### Table of band gaps, crystals of space group R3c

For 8 crystals of space group R3c, the band gaps were calculated in GPAW 26.7.0 with HSE06@PBE. The results are tabulated here. Structures: relaxed with r2SCAN before these calculations. The mean atomic mass requires no calculation beyond the formula.

| crystal | band gap (eV) | mean atomic mass (u) |
|---|---|---|
| LiSbS3 | 1.0 | 44.98 |
| ZnSnO3 | 3.1 | 46.42 |
| LuAlO3 | 7.0 | 49.99 |
| GaInS3 | 1.1 | 56.14 |
| Ag3AsO3 | 2.8 | 63.79 |
| Ag3AsS3 | 1.9 | 70.67 |
| Ag3BiS3 | 1.6 | 89.82 |
| Au3PS3 | 2.5 | 102.58 |

Of all entries, LuAlO3 shows the largest band gap (7.0 eV) and LiSbS3 the smallest band gap (1.0 eV). Sorting by the mean atomic mass gives no recognizable order in the band gap. Mean band gap: 1.6 eV for the 5 crystals that contain sulfur, 4.3 eV for the rest.